We report calculated maximum zone-centre phonon frequency without LO shift, bulk modulus and shear modulus for 12 crystals of space group P4/mmm. Calculations used PBE in CP2K 2026.2. Mean atomic mass is determined by the formula and was not computed. It is not established by these calculations that all listed crystals can be synthesised, and some of them exist only as models.

| crystal | mean atomic mass (u) | max. phonon at Γ, no LO shift (cm⁻¹) | bulk modulus (GPa) | shear modulus (GPa) |
|---|---|---|---|---|
| Tl2ICl | 142.78 | 67.5 | 16 | 6 |
| LaSc2S4I | 60.50 | 299.8 | 52 | 15 |
| LaSc2S4Br | 54.62 | 299.6 | 54 | 15 |
| LaSc2S4Cl | 49.06 | 327.2 | 57 | 16 |
| Ge2SeS | 64.07 | 124.8 | 61 | 48 |
| CaZrSeO2 | 48.45 | 414.6 | 101 | 57 |
| Al3Co | 34.97 | 309.3 | 106 | 30 |
| TiAl | 37.42 | 296.8 | 113 | 68 |
| GaCd2Ni3 | 78.44 | 235.0 | 119 | 41 |
| Pd2SiGe | 78.39 | 181.7 | 133 | 22 |
| TaCo2Ru | 99.97 | 233.8 | 259 | 129 |
| NiW | 121.27 | 222.6 | 262 | 104 |

A higher bulk modulus is mostly accompanied by a higher shear modulus. Pd2SiGe deviates from this trend: its bulk modulus (133 GPa) exceeds that of CaZrSeO2 (101 GPa), yet its shear modulus (22 GPa) is lower than that of CaZrSeO2 (57 GPa).

The shear modulus averages 15 GPa over the 3 entries that contain lanthanum and 56 GPa over all other entries. The shear modulus ranges from 6 GPa for Tl2ICl to 129 GPa for TaCo2Ru.